For 14 films with (110) faces, the surface energy and mean nearest-neighbour distance given below were computed with VASP at the LDA level.

```json
[
  {"crystal": "HfC(110)", "crystal structure": "rock salt", "film": "8.1 Å", "surface energy (J/m²)": 4.09, "mean nearest-neighbour distance (Å)": 2.22},
  {"crystal": "TiN(110)", "crystal structure": "rock salt", "film": "5.9 Å", "surface energy (J/m²)": 3.30, "mean nearest-neighbour distance (Å)": 1.98},
  {"crystal": "TaC(110)", "crystal structure": "zinc blende", "film": "8.4 Å", "surface energy (J/m²)": 2.60, "mean nearest-neighbour distance (Å)": 2.02},
  {"crystal": "W3Si4Ge2(110)", "crystal structure": "C2/m", "film": "7.6 Å", "surface energy (J/m²)": 2.52, "mean nearest-neighbour distance (Å)": 2.52},
  {"crystal": "TiO2(110)", "crystal structure": "I4_1/amd", "film": "4.0 Å", "surface energy (J/m²)": 1.84, "mean nearest-neighbour distance (Å)": 1.82},
  {"crystal": "SiO2(110)", "crystal structure": "rutile", "film": "11.8 Å", "surface energy (J/m²)": 1.63, "mean nearest-neighbour distance (Å)": 1.72},
  {"crystal": "ZrHfO4(110)", "crystal structure": "I4_1/a", "film": "7.1 Å", "surface energy (J/m²)": 1.41, "mean nearest-neighbour distance (Å)": 2.00},
  {"crystal": "CdO(110)", "crystal structure": "zinc blende", "film": "7.1 Å", "surface energy (J/m²)": 0.97, "mean nearest-neighbour distance (Å)": 2.11},
  {"crystal": "BaS(110)", "crystal structure": "rock salt", "film": "8.9 Å", "surface energy (J/m²)": 0.77, "mean nearest-neighbour distance (Å)": 3.00},
  {"crystal": "LaLuN2(110)", "crystal structure": "P4/mmm", "film": "9.9 Å", "surface energy (J/m²)": 0.57, "mean nearest-neighbour distance (Å)": 2.31},
  {"crystal": "InSb(110)", "crystal structure": "zinc blende", "film": "11.4 Å", "surface energy (J/m²)": 0.53, "mean nearest-neighbour distance (Å)": 2.79},
  {"crystal": "SnSeS(110)", "crystal structure": "I4_1md", "film": "7.9 Å", "surface energy (J/m²)": 0.42, "mean nearest-neighbour distance (Å)": 2.55},
  {"crystal": "CdTe(110)", "crystal structure": "zinc blende", "film": "9.1 Å", "surface energy (J/m²)": 0.35, "mean nearest-neighbour distance (Å)": 2.74},
  {"crystal": "RbBr(110)", "crystal structure": "CsCl type", "film": "22.4 Å", "surface energy (J/m²)": 0.24, "mean nearest-neighbour distance (Å)": 3.43}
]
```

In general, the surface energy is lower where the mean nearest-neighbour distance is larger, although the relation is not strict. This tendency is not without exceptions. Although HfC(110) has the larger mean nearest-neighbour distance (2.22 Å against 1.72 Å for SiO2(110)), its surface energy of 4.09 J/m² is higher than that of SiO2(110), 1.63 J/m². The mean nearest-neighbour distance of W3Si4Ge2(110) (2.52 Å) is close to that of SnSeS(110) (2.55 Å), whereas their surface energy values, 2.52 J/m² and 0.42 J/m², are distinctly different. The surface energy ranges from 0.24 J/m² for RbBr(110) to 4.09 J/m² for HfC(110).